The maximum shift of a host atom, density of states near the Fermi level and defect formation energy of silver vacancies

We look at the maximum shift of a host atom, density of states near the Fermi level and defect formation energy of 11 silver vacancies. The numbers are calculated, not measured. The method is PBEsol, and the program is VASP.

| crystal | crystal structure | defect | max. shift of a host atom (Å) | DOS within 0.4 eV of the Fermi level (states/eV per atom) | defect formation energy (eV) |
|---|---|---|---|---|---|
| Zn2AgAu | Heusler | Ag vacancy, cell of 31 atoms | 0.14 | 0.27 | 0.3 |
| Ag12Sn3Sb | Pmm2 | Ag vacancy (site 5 of 8), cell of 31 atoms | 0.09 | 0.28 | 0.4 |
| Ag5Pb2O6 | P-31m | Ag vacancy (6-fold site), cell of 25 atoms | 0.09 | 0.09 | 0.5 |
| MgCdAg2 | Heusler | Ag vacancy, cell of 31 atoms | 0.12 | 0.29 | 0.7 |
| Al3Cu2Ag | P2/m | Ag vacancy, cell of 35 atoms | 0.11 | 0.33 | 0.7 |
| MgZnAg6 | P4/mmm | Ag vacancy (next to 8 Ag and 4 Zn), cell of 31 atoms | 0.07 | 0.29 | 0.8 |
| Ag7Au | Pmm2 | Ag vacancy (site 1 of 7), cell of 31 atoms | 0.07 | 0.27 | 0.9 |
| InAg9AuSn | P4mm | Ag vacancy (next to 8 Ag and 4 Au), cell of 23 atoms | 0.08 | 0.30 | 0.9 |
| InAg3 | P-3m1 | Ag vacancy (next to 12 Ag), cell of 35 atoms | 0.06 | 0.28 | 1.1 |
| Ag3Pt | Cu3Au type | Ag vacancy, cell of 31 atoms | 0.07 | 0.35 | 1.3 |
| KAgMo2C2 | P-6m2 | Ag vacancy, cell of 23 atoms | 0.05 | 0.69 | 1.6 |

The Ag vacancy in Zn2AgAu has the largest maximum shift of a host atom here, 0.14 Å. The Ag vacancy in KAgMo2C2 has the smallest, 0.05 Å. A higher defect formation energy usually means a smaller maximum shift of a host atom in this table. The link is a tendency, not an exact one. An exception appears with the Ag vacancy in MgCdAg2 and the Ag vacancy in Ag12Sn3Sb. Of the two, the Ag vacancy in MgCdAg2 has the higher defect formation energy: 0.7 eV versus 0.4 eV. Its maximum shift of a host atom, however, is larger: 0.12 Å versus 0.09 Å. Each defect is neutral. The reference for its energy is exchange of atoms with the pure elements.